**Data on crystals of three elements: elastic constant C11, minimum optical phonon frequency and maximum zone-centre phonon frequency without LO shift**

The table below gives the elastic constant C11, minimum optical phonon frequency and maximum zone-centre phonon frequency without LO shift of 10 crystals of three elements, calculated with SevenNet-0 in SevenNet.

```
crystal           C11 (GPa)  min. optical phonon at Γ (cm⁻¹)  max. phonon at Γ, no LO shift (cm⁻¹)
GaBP2 (P-4m2)         141.8                              168                                   563
BSbO4 (I4_1/amd)      370.4                              166                                   948
Ga6AsN5 (P31m)        159.9                               94                                   477
Zr3Sn3N8 (R-3m)       274.7                               93                                   729
V2AlCu (P3m1)         180.8                               54                                   301
Ba2CuSe3 (P-6)         31.1                               51                                   247
MgCuO2 (P3m1)         164.3                               50                                   513
AlCo3Cu4 (P3m1)       220.7                               36                                   363
InCo4Bi (P-6m2)       101.0                              -49                                   204
ZnGeTe2 (R-3m)         73.2                              -60                                   141
```

At 370.4 GPa, the elastic constant C11 of BSbO4 is the highest in the table. The elastic constant C11 of Ba2CuSe3, at 31.1 GPa, is the lowest. The elastic constants C11 and maximum zone-centre phonon frequencies without LO shift broadly rise together: crystals with a higher elastic constant C11 mostly show a higher maximum zone-centre phonon frequency without LO shift. The tendency does not hold for V2AlCu and GaBP2. Here the crystal with the higher elastic constant C11, V2AlCu (180.8 GPa against 141.8 GPa), has the lower maximum zone-centre phonon frequency without LO shift (301 cm⁻¹ against 563 cm⁻¹).

Frequencies listed as negative in the table are imaginary. Where they occur, the structure is not stable in the form given.